## Band gap and surface energy of films with (11-20) faces

Calculated quantities: band gap and surface energy. Set: 16 films with (11-20) faces. Method: PBEsol. Program: VASP 6.6.1.

```
crystal            crystal structure    film  band gap (eV)  surface energy (J/m²)
GaAs(11-20)                 wurtzite  10.0 Å            1.2                    0.6
TaCu(11-20)                     R-3m   9.7 Å            0.0                    2.1
Ni6Pt(11-20)                    R-3m   6.4 Å            0.0                    2.4
Ga2CuSiN4(11-20)               P-6m2   4.8 Å            0.0                    1.9
ZrHfCN(11-20)                   P3m1   6.4 Å            0.0                    3.1
MoC(11-20)                   WC type   5.8 Å            0.0                    3.7
CsLuS2(11-20)               P6_3/mmc   7.9 Å            2.5                    0.5
Al3GaBiAs3(11-20)                R3m   8.3 Å            0.7                    0.6
PtSb2(11-20)                   P-3m1   3.9 Å            0.0                    0.7
HfNiSi4(11-20)                  R-3m   5.5 Å            0.0                    1.7
Al5As3P2(11-20)                  R3m   7.9 Å            1.1                    0.8
ZnHg4Te4Se(11-20)                R3m   4.5 Å            1.4                    0.2
CoCuSn(11-20)               P6_3/mmc   6.4 Å            0.0                    1.1
TiSi3C4(11-20)                  P3m1   4.7 Å            0.0                    2.6
GaSb(11-20)                 wurtzite   6.5 Å            0.5                    0.5
Ti4CN3(11-20)                   R-3m   7.5 Å            0.0                    3.2
```

The highest surface energy in the table belongs to MoC(11-20) (3.7 J/m²), the lowest to ZnHg4Te4Se(11-20) (0.2 J/m²). A larger band gap is mostly accompanied by a lower surface energy. GaAs(11-20) and GaSb(11-20) deviate from this tendency. GaAs(11-20) has the larger band gap of the two (1.2 eV against 0.5 eV), yet its surface energy is higher than that of GaSb(11-20) (0.6 J/m² against 0.5 J/m²).